This table holds calculated effective hole mass, effective electron mass and volume per atom for 9 crystals of space group Cmc2_1, obtained with r2SCAN in VASP 6.6.1.

```
crystal    hole mass (mₑ)  electron mass (mₑ)  volume per atom (Å³)
K2S3                2.807                 0.6                 27.25
Cs2Se3              2.455                 0.5                 39.16
RbKSe3              1.892                 0.5                 32.62
Li2GeS3             0.722                 0.7                 20.34
Mg3Se2S             0.685                 0.2                 24.92
Ba2YScSe5           0.504                 0.5                 29.71
Zn3TeS2             0.395                 0.2                 22.24
ZrGeTe4             0.390                 0.4                 31.38
Zn2CdTe3            0.268                 0.1                 30.62
```

The smallest volume per atom in the table belonged to Li2GeS3 (20.34 Å³), the largest to Cs2Se3 (39.16 Å³). The values showed no evident connection between volume per atom and effective hole mass. Averaged over the 4 crystals that contain sulfur, the volume per atom was 23.69 Å³, compared with 32.70 Å³ for the others.